The table below lists the longitudinal speed of sound and elastic constant C13 of 15 crystals of four elements, all calculated with PET-OMat-S in UPET 0.3.1.

```
crystal,structure,longitudinal speed of sound (km/s),C13 (GPa)
HfFe2MoSb2,R3m,4.9,99.3
Ca2SnPI3,P4/mmm,3.6,14.0
Ac4MgHgGe2,R-3m,2.7,29.9
ScVB2O6,R-3,8.7,102.4
Ti4Co7Si3Ge3,R3m,6.8,100.2
ZnGeAsP,R3m,4.5,31.4
KLiMnS2,I-4m2,4.1,12.8
NbCrW2P2,P4mm,5.8,115.2
WMoPb2O8,I-4,3.6,47.7
GaPb2SbO6,P4/mmm,5.3,87.3
Ta2Mo4CN5,P3m1,7.3,220.4
TiVWC2,R3m,6.7,158.5
Al5AgWMo,P4/mmm,6.1,80.5
Ca2Hg2SbAs,P4mm,2.7,14.8
Al2Ga2InP5,I-4m2,6.2,54.5
```

- The elastic constant C13 and the longitudinal speed of sound mostly go up together in this table: a higher elastic constant C13 usually comes with a higher longitudinal speed of sound.
- Not every crystal fits, though. HfFe2MoSb2 has a higher elastic constant C13 than Al2Ga2InP5 (99.3 GPa against 54.5 GPa), yet a lower longitudinal speed of sound (4.9 km/s against 6.2 km/s).
- Comparing Ac4MgHgGe2 with KLiMnS2 gives a further exception. Although Ac4MgHgGe2 has the higher elastic constant C13 of the two (29.9 GPa versus 12.8 GPa), its longitudinal speed of sound is lower: 2.7 km/s for Ac4MgHgGe2 and 4.1 km/s for KLiMnS2.